## Change in volume per atom and distance to the site's neighbours of point defects in crystals that contain nickel

For 9 point defects in crystals that contain nickel, the table gives change in volume per atom and distance to the site's neighbours as calculated with PBEsol in the unnamed code.

```json
[
  {"crystal": "AlNi", "crystal structure": "CsCl type", "defect": "Pt-doped, cell of 32 atoms", "change in volume (%)": 0.659, "mean distance to neighbours (Å)": 2.576},
  {"crystal": "Ni", "crystal structure": "fcc", "defect": "Ta-doped, cell of 27 atoms", "change in volume (%)": 2.278, "mean distance to neighbours (Å)": 2.491},
  {"crystal": "ZnBe6Ni", "crystal structure": "R-3m", "defect": "Al-doped, cell of 32 atoms", "change in volume (%)": 3.149, "mean distance to neighbours (Å)": 2.512},
  {"crystal": "Ni3Pb2S2", "crystal structure": "R-3m", "defect": "Zn-doped, cell of 28 atoms", "change in volume (%)": 1.831, "mean distance to neighbours (Å)": 2.246},
  {"crystal": "In3Ni2", "crystal structure": "P-3m1", "defect": "Pt-doped, cell of 30 atoms", "change in volume (%)": 1.382, "mean distance to neighbours (Å)": 2.803},
  {"crystal": "Ni3Si", "crystal structure": "Cu3Au type", "defect": "Pd-doped, cell of 32 atoms", "change in volume (%)": 1.557, "mean distance to neighbours (Å)": 2.512},
  {"crystal": "NiSi2", "crystal structure": "fluorite", "defect": "W-doped, cell of 48 atoms", "change in volume (%)": 1.502, "mean distance to neighbours (Å)": 2.446},
  {"crystal": "FeNi3", "crystal structure": "Cu3Au type", "defect": "Bi-doped, cell of 32 atoms", "change in volume (%)": 4.045, "mean distance to neighbours (Å)": 2.616},
  {"crystal": "NiPdGe2", "crystal structure": "P2_1/m", "defect": "6.25% Ga", "change in volume (%)": -0.160, "mean distance to neighbours (Å)": 2.587}
]
```

Here the change in volume per atom says little about the distance to the site's neighbours. At 4.045 %, the change in volume per atom of Bi-doped FeNi3 is the largest in the table. At -0.160 %, that of NiPdGe2 with 6.25% Ga is the smallest.